## Calculated maximum atomic spin moment and maximum gap near the Fermi level of point defects in crystals that contain oxygen

We calculated the maximum atomic spin moment and maximum gap near the Fermi level of 8 point defects in crystals that contain oxygen with PBEsol as implemented in CP2K 2026.2, and the table that follows reports the values obtained. As a preliminary step, the crystal structures had been relaxed with r2SCAN, and these structures were then used unchanged.

| crystal | crystal structure | defect | max. spin moment of an atom (μB) | max. gap near the Fermi level (eV) |
|---|---|---|---|---|
| LuAlO3 | R3c | 25% Cd | 0.13 | 3.7 |
| La2TaNbO8 | P2 | Ta interstitial, cell of 25 atoms | 0.54 | 2.3 |
| CaWO4 | I4_1/a | 25% Bi | 0.50 | 3.5 |
| ZnCdSiGeO6 | R3 | Cu-doped, cell of 40 atoms | 0.65 | 1.4 |
| HfO2 | P2_1/c | 12.5% Cd | 0.45 | 3.9 |
| LuYTa2O8 | C2 | Hf-doped, cell of 24 atoms | 0.24 | 4.0 |
| HfTiO4 | Pc | H interstitial, cell of 25 atoms | 0.52 | 2.7 |
| LuScTa2O8 | P2 | Mo-doped, cell of 24 atoms | 0.91 | 2.4 |

On the whole, the maximum atomic spin moment is smaller where the maximum gap near the Fermi level is larger, even if not every pair of crystals follows this pattern. An exception to the trend appears when HfO2 with 12.5% Cd is compared with LuAlO3 with 25% Cd. The maximum gap near the Fermi level of HfO2 with 12.5% Cd, 3.9 eV, is larger than that of LuAlO3 with 25% Cd, 3.7 eV, and still its maximum atomic spin moment is larger, 0.45 μB against 0.13 μB. The calculated maximum gap near the Fermi level reaches its largest value for Hf-doped LuYTa2O8, namely 4.0 eV, and its smallest for Cu-doped ZnCdSiGeO6, namely 1.4 eV.